Density of states near the Fermi level, mean nearest-neighbour distance and surface energy of films with (001) faces that contain ruthenium

Each of the 12 films with (001) faces that contain ruthenium in the table was calculated with PBEsol using VASP 6.6.1, and the columns give their density of states near the Fermi level, mean nearest-neighbour distance and surface energy.

```
crystal       crystal structure    film  DOS within 0.2 eV of the Fermi level (states/eV per atom)  mean nearest-neighbour distance (Å)  surface energy (J/m²)
TiRuO4(001)              P2_1/c   4.9 Å                                                      0.374                               1.8468                   1.26
RuO2(001)                rutile   6.2 Å                                                      0.573                               1.8546                   1.97
CoRuSi2(001)               P2_1   4.6 Å                                                      0.728                               2.3327                   2.19
AlCoRu(001)                Cmcm   4.2 Å                                                      1.371                               2.4239                   2.08
Ni3Ru(001)                 Pmmn   8.6 Å                                                      2.083                               2.4365                   2.82
FeRu(001)                 Fd-3m   5.5 Å                                                      1.650                               2.4564                   3.06
AlNiRu(001)                Cmcm   7.5 Å                                                      1.014                               2.4920                   2.31
CoRu3(001)                 C2/m  13.7 Å                                                      1.266                               2.5425                   3.28
Mg3Ru2(001)              P4_132   5.2 Å                                                      0.568                               2.5960                   1.59
Ru(001)                     fcc   9.4 Å                                                      1.498                               2.6066                   3.50
TiRu2(001)             I4_1/amd  11.7 Å                                                      1.350                               2.6176                   2.70
Pt4Ru(001)                 Immm  13.8 Å                                                      1.126                               2.6686                   2.12
```

Crystals with a higher surface energy tend to have a higher density of states near the Fermi level as well, although the trend is not without exceptions. AlNiRu(001) and AlCoRu(001) show that the rule can fail. The surface energy is higher for AlNiRu(001) (2.31 J/m²) than for AlCoRu(001) (2.08 J/m²), whereas the density of states near the Fermi level is lower for AlNiRu(001) (1.014 states/eV per atom) than for AlCoRu(001) (1.371 states/eV per atom). A further exception is found for CoRu3(001) and Ni3Ru(001). The surface energy of CoRu3(001) is higher (3.28 J/m² against 2.82 J/m²), yet its density of states near the Fermi level is lower (1.266 states/eV per atom against 2.083 states/eV per atom). The surface energy ranges from 1.26 J/m² for TiRuO4(001) to 3.50 J/m² for Ru(001).